### Crystals that contain zirconium: density and volume per atom

For 17 crystals that contain zirconium, the density and volume per atom were calculated with PBE, using VASP, and are collected in the table that follows. The mean atomic mass in the table is not a result of the calculations. It follows directly from the chemical formula.

```
crystal,structure,density (g/cm³),volume per atom (Å³),mean atomic mass (u)
ZrTa2,cubic Laves,12.29,20.41,151.04
ZrHf2,cubic Laves,10.68,23.22,149.40
Zr11Os4,Fm-3m,9.54,20.47,117.63
ZrPdTe3,R-3,7.00,27.54,116.09
Zr2NbTe4,F-43m,4.79,38.95,112.25
Zr2Pb3C3,P6/mmm,7.24,24.07,105.01
Zr2BiN2,P-6m2,6.72,20.72,83.89
ZrHf2C3,P-3m1,10.54,12.71,80.71
Zr3TiGe8,C222,7.02,17.80,75.21
Zr3ZnN2,P-62m,6.37,15.96,61.18
BaZrO3,P4/mmm,3.16,29.07,55.31
Zr2TiS4,P6/mmm,3.88,21.93,51.22
BaZr2O5,P4/mmm,4.64,17.88,49.97
Zr2SiC2,Immm,6.06,12.86,46.91
Zr2AlN3,P6_3mc,5.00,13.91,41.91
ZrTi2C3,I4/mmm,5.49,11.24,37.17
Mg3ZrN2,C2/m,3.27,16.26,32.03
```

On the whole, crystals with a higher mean atomic mass also have a higher density. The tendency does not hold in every case. Compare BaZrO3 and ZrTi2C3: the former has the higher mean atomic mass (55.31 u against 37.17 u), but its density is lower (3.16 g/cm³ against 5.49 g/cm³). Although the atoms of BaZrO3 are heavier than those of ZrTi2C3, BaZrO3 has the lower density. This follows from the volume per atom, which is 29.07 Å³ for BaZrO3 and only 11.24 Å³ for ZrTi2C3. The larger volume more than offsets the greater mass.